The table lists 7 crystals that contain iridium with their degree of spin polarisation near the Fermi level and formation energy. All values come from PBE calculations run in VASP 6.6.1.

| crystal | degree of spin polarisation (%) | formation energy (eV/atom) |
|---|---|---|
| MnAuIr2 (Pmm2) | 2.0 | 0.0701 |
| Co3Ir (Pmm2) | 19.5 | 0.0138 |
| Co3Ir (Cmc2_1) | 19.9 | 0.0053 |
| Mn3Al3IrSn (P-6m2) | 32.1 | −0.0841 |
| AlCoNiIr (F-43m) | 57.8 | −0.3169 |
| BaIrO3 (cubic perovskite) | 23.4 | −1.4605 |
| Li2IrMoO6 (R-3) | 65.7 | −1.6368 |

In the table, MnAuIr2 has the highest formation energy. That value is 0.0701 eV/atom. At the other end sits Li2IrMoO6, with −1.6368 eV/atom. Now compare the formation energy with the degree of spin polarisation near the Fermi level. Crystals whose formation energy is higher mostly have a lower degree of spin polarisation near the Fermi level. This is a tendency, not a strict rule. Mn3Al3IrSn and BaIrO3 break the pattern. The formation energy of Mn3Al3IrSn is higher: −0.0841 eV/atom against −1.4605 eV/atom. But its degree of spin polarisation near the Fermi level is higher: 32.1 % against 23.4 %.